## Oxygen interstitials: computed gap between filled and empty levels, defect formation energy and maximum shift of a host atom

For 7 oxygen interstitials, the gap between filled and empty levels, defect formation energy and maximum shift of a host atom were calculated with LDA using Quantum ESPRESSO 7.5, and the results are collected in the following table.

| crystal | crystal structure | defect | gap between filled and empty levels (eV) | defect formation energy (eV) | max. shift of a host atom (Å) |
|---|---|---|---|---|---|
| ZrC | zinc blende | O interstitial, cell of 33 atoms | 0.000 | -2.6 | 0.1 |
| GaP | R-3m | O interstitial, cell of 29 atoms | 0.937 | -2.0 | 0.4 |
| ZrSi5N8 | I-4 | O interstitial, cell of 29 atoms | 3.071 | -0.7 | 0.5 |
| Sc2GaIn2N5 | R3m | O interstitial, cell of 31 atoms | 1.667 | -0.3 | 0.6 |
| CdSnO3 | R-3 | O interstitial, cell of 41 atoms | 0.868 | 1.5 | 0.7 |
| TiO2 | Pbcn | O interstitial, cell of 25 atoms | 2.438 | 6.8 | 0.8 |
| La2Si3O9 | P6_3/m | O interstitial, cell of 29 atoms | 4.301 | 0.9 | 1.1 |

Where the maximum shift of a host atom is larger, the defect formation energy is mostly higher too. Compared with the O interstitial in CdSnO3, the O interstitial in La2Si3O9 has the larger maximum shift of a host atom (1.1 Å against 0.7 Å). Even so, its defect formation energy is lower: 0.9 eV against 1.5 eV. The 3 crystals that contain oxygen have a mean defect formation energy of 3.1 eV, the others one of -1.4 eV. Among these crystals, the highest defect formation energy belongs to the O interstitial in TiO2 (6.8 eV) and the lowest defect formation energy to the O interstitial in ZrC (-2.6 eV).

Energies of the defects are given for atoms exchanged with the pure elements, and the defects themselves are neutral.